**Band gap and lattice parameter a of crystals with the wurtzite structure**

The band gap and lattice parameter a were calculated for 8 crystals with the wurtzite structure. The method is PBEsol+D3. The program is SIESTA 5.4.2. Note on the mean atomic mass: it is taken from the formula. It was not calculated.

| crystal | band gap (eV) | a (Å) | mean atomic mass (u) |
|---|---|---|---|
| SiC | 2.126 | 3.08 | 20.05 |
| AlN | 4.324 | 3.11 | 20.49 |
| AlP | 1.832 | 3.86 | 28.98 |
| AlAs | 1.720 | 4.01 | 50.95 |
| CdO | 0.000 | 3.66 | 64.20 |
| BeTe | 2.756 | 3.92 | 68.31 |
| ZnSe | 1.536 | 3.98 | 72.18 |
| HgTe | 0.000 | 4.59 | 164.09 |

The lattice parameter a ranges from 3.08 Å for SiC to 4.59 Å for HgTe. Crystals with a higher mean atomic mass mostly have a larger lattice parameter a. BeTe is an exception. Its mean atomic mass is higher than that of AlAs (68.31 u against 50.95 u). But its lattice parameter a is smaller: 3.92 Å against 4.01 Å.

PBEsol+D3 tends to give band gaps below the measured ones.